For 10 crystals that contain hafnium, the band gaps were calculated with WC, using GPAW, and are collected in the table below. All crystal structures had first been relaxed with PBEsol, and the calculations start from these. Of the listed quantities, the mean atomic mass is the one that does not depend on the calculations, since the formula determines it.

| crystal | mean atomic mass (u) | band gap (eV) |
|---|---|---|
| HfTiPb2O6 (Pmm2) | 74 | 2.3 |
| ZrHfSn2O6 (P4/mmm) | 60 | 1.7 |
| ZrHf3S8 (I-42m) | 74 | 0.9 |
| HfMoN2 (P4/mmm) | 76 | 0.0 |
| Sr2HfPbO6 (Fm-3m) | 66 | 2.7 |
| KYHf2Te6 (Amm2) | 125 | 0.0 |
| Ba2HfO4 (I4/mmm) | 74 | 3.4 |
| HfFeCoNi (Pmm2) | 88 | 0.0 |
| HfMnGe (P-62m) | 102 | 0.0 |
| HfSi3O8 (C2) | 33 | 5.3 |

There is a general trend in the table. When the band gap is larger, the mean atomic mass is in most cases lower. Compare Ba2HfO4 with ZrHfSn2O6: the band gap is larger for Ba2HfO4 (3.4 eV) than for ZrHfSn2O6 (1.7 eV), while the mean atomic mass of Ba2HfO4 (74 u) is higher than that of ZrHfSn2O6 (60 u). This is an exception to the tendency. Among the crystals, 5 contain oxygen. Their mean band gap is 3.1 eV, while the other crystals have a mean of 0.2 eV.